### Calculated band gaps of crystals that contain silicon

Using GPAW 26.7.0 at the rSCAN level, I obtained the band gaps for 8 crystals that contain silicon, as tabulated below. For the crystal structures, I relied on a prior relaxation performed with PBE. I list the mean atomic mass for reference. It follows from the chemical formula rather than from the calculations.

```
crystal	structure	band gap (eV)	mean atomic mass (u)
SiO2	P6_222	6.161	20.0
AgSi3	P-6m2	0.000	48.0
SiO2	rutile	5.961	20.0
V3Si	Pm-3n	0.000	45.2
MgZnSi2O6	Cm	3.768	24.2
Si2GeSnO8	P1	3.681	31.3
LiSi2	CdI2 type	0.000	21.0
Cu12SiGeSn2	Fmm2	0.000	68.8
```

A higher mean atomic mass mostly goes along with a smaller band gap in this set. Compare Si2GeSnO8 and LiSi2. The mean atomic mass of Si2GeSnO8 is higher (31.3 u against 21.0 u), but its band gap is larger (3.681 eV against 0.000 eV), contrary to the tendency. Averaged over the 4 crystals that contain oxygen, the band gap is 4.893 eV. The remaining crystals average 0.000 eV.